Computed formation energy and density of states near the Fermi level for crystals that contain cobalt

Using Quantum ESPRESSO with PBE, I obtained the formation energy and density of states near the Fermi level of 13 crystals that contain cobalt, listed in the table below. I derived the mean atomic mass from the chemical formula, not from the calculations.

```
crystal	formation energy (eV/atom)	DOS within 0.2 eV of the Fermi level (states/eV per atom)	mean atomic mass (u)
CoNiPtSi6 (I4mm)	-0.4220	0.162	53.47
CoNi3Si4 (R3)	-0.4464	0.302	43.42
CoCu (P4/nmm)	0.0970	0.857	61.24
FeCoB2 (I-4m2)	-0.3579	0.493	34.10
Mn2Co3Ni3 (P-4m2)	0.0075	1.385	57.84
Fe2Co2Ni (C2/m)	0.0034	0.911	57.65
Al2CoCu2 (Imm2)	-0.1346	0.452	48.00
MnCoTeSe (P3m1)	-0.0937	0.869	80.11
CoSbS (Pmn2_1)	-0.3362	0.170	70.92
Al2CoCuRu2 (Cmmm)	-0.2690	0.808	63.10
AlCo2Ni (I4/mmm)	-0.2220	1.197	50.89
MnCo4Ni3 (P-4m2)	0.0060	1.025	58.34
CoNiB2 (Pmc2_1)	-0.2990	0.598	34.81
```

In this set, the formation energy is highest for CoCu and lowest for CoNi3Si4. There is a general tendency for the formation energy to be higher when the density of states near the Fermi level is higher. This does not hold for AlCo2Ni and CoCu. Although the density of states near the Fermi level of AlCo2Ni is higher (1.197 states/eV per atom compared with 0.857 states/eV per atom), its formation energy of -0.2220 eV/atom is lower than the 0.0970 eV/atom of CoCu. Averaged over the 3 crystals that contain manganese, the formation energy is -0.0267 eV/atom. For the remaining crystals, the mean is -0.2387 eV/atom.